For 6 crystals that contain tin, the mean nearest-neighbour distance, density and maximum atomic spin moment were calculated with PBEsol in VASP, and the table gathers the results. One column stands apart: the mean atomic mass follows from the composition, not from the calculations.

\begin{tabular}{lrrrr}
\hline
crystal & mean nearest-neighbour distance (Å) & density (g/cm³) & mean atomic mass (u) & max. spin moment of an atom (μB) \\
\hline
Li6CoSn2 (P-62m) & 2.72 & 3.7 & 37.55 & 1.39 \\
MnCu2SnS4 (I-42m) & 2.31 & 4.5 & 53.62 & 4.00 \\
Cu2HgSnO4 (I-42m) & 2.06 & 7.7 & 63.80 & 0.14 \\
VFe2Sn (Heusler) & 2.56 & 9.1 & 70.34 & 0.58 \\
MnSnSbN (P3m1) & 2.14 & 6.4 & 77.35 & 3.01 \\
FeCoSn2 (P2\_1) & 2.57 & 9.5 & 88.05 & 1.40 \\
\hline
\end{tabular}

There is no obvious trend linking mean nearest-neighbour distance to mean atomic mass among these crystals. Of all the crystals listed, Li6CoSn2 has the largest mean nearest-neighbour distance (2.72 Å) and Cu2HgSnO4 the smallest mean nearest-neighbour distance (2.06 Å).

Some of the crystals in this list exist only on paper, and calculations of this kind do not reveal which of them can be made.